Crystals of space group Amm2: calculated density and mean nearest-neighbour distance

Calculations with UPET at the PET-MAD-S 1.6 level supply the density and mean nearest-neighbour distance of the 9 crystals of space group Amm2 assembled in the table. Mean atomic masses are included for reference and follow from the formulas rather than from any calculation.

<table>
<tr><th>crystal</th><th>density (g/cm³)</th><th>mean atomic mass (u)</th><th>mean nearest-neighbour distance (Å)</th></tr>
<tr><td>KNa2S3</td><td>2.0</td><td>30.21</td><td>2.541</td></tr>
<tr><td>NaLiB2Br8</td><td>3.0</td><td>57.57</td><td>2.148</td></tr>
<tr><td>SrCa2Ti3O9</td><td>4.3</td><td>30.36</td><td>1.997</td></tr>
<tr><td>Sc2Al3InN6</td><td>5.1</td><td>30.81</td><td>2.041</td></tr>
<tr><td>WMoO6</td><td>5.5</td><td>46.97</td><td>1.777</td></tr>
<tr><td>Sc2Al2GaInN6</td><td>5.5</td><td>34.37</td><td>2.050</td></tr>
<tr><td>Si3PbC4</td><td>5.8</td><td>42.44</td><td>1.930</td></tr>
<tr><td>TiAl3CuPt</td><td>7.4</td><td>64.57</td><td>2.655</td></tr>
<tr><td>Zr3Ru2WSi3</td><td>8.5</td><td>82.66</td><td>2.581</td></tr>
</table>

- The data suggest that the mean atomic mass is generally higher in crystals whose density is higher.
- One departure from the trend concerns Sc2Al2GaInN6 and NaLiB2Br8. Although the density of Sc2Al2GaInN6 is higher, at 5.5 g/cm³ compared with 3.0 g/cm³, its mean atomic mass is lower, 34.37 u against 57.57 u.
- Although its atoms are heavier, NaLiB2Br8 is the less dense of the two, because they take up more room, with a volume per atom of 32.214 Å³ against 10.296 Å³ for Sc2Al2GaInN6.
- The density spans the range from 2.0 g/cm³ for KNa2S3 to 8.5 g/cm³ for Zr3Ru2WSi3.

Calculations such as these say nothing about whether all of the crystals can be made, and some remain purely hypothetical.